The table below lists the layer spacing and mean nearest-neighbour distance of 14 sheets that contain tin, calculated with SevenNet-l3i5+D3(BJ) in SevenNet.

```
crystal          form  layer spacing (Å)  mean nearest-neighbour distance (Å)
SnO2         2 layers              4.484                                2.119
PtSnS4       2 layers              5.310                                2.444
PtSnSe2S2    3 layers              5.515                                2.487
ZrSn3S8      2 layers              5.695                                2.575
Hf2SnS6      2 layers              5.757                                2.548
Sn4SeS7      2 layers              5.802                                2.590
PtSnTeSeS2   2 layers              5.813                                2.542
SnS2         2 layers              5.851                                2.581
Sn3Se2S4     2 layers              5.895                                2.610
SnSeS        4 layers              6.017                                2.641
HfSn2Se5S    2 layers              6.047                                2.651
SnSe2        5 layers              6.159                                2.729
ZnSnSe2      2 layers              7.766                                2.555
SnSb2Te2Se2  2 layers             13.149                                2.921
```

No crystal here exceeds SnSb2Te2Se2 in layer spacing, and none falls below SnO2, whose value of 4.484 Å compares with 13.149 Å for SnSb2Te2Se2. There is a broad tendency for the layer spacing to follow the mean nearest-neighbour distance, so that a larger mean nearest-neighbour distance mostly comes with a larger layer spacing. Not every pair follows it, however. For Sn3Se2S4 the mean nearest-neighbour distance is 2.610 Å and for ZnSnSe2 it is 2.555 Å, so Sn3Se2S4 has the larger mean nearest-neighbour distance, but its layer spacing of 5.895 Å is smaller than the 7.766 Å found for ZnSnSe2. Averaged over the 10 crystals that contain sulfur, the layer spacing is 5.770 Å, against 7.889 Å for the rest.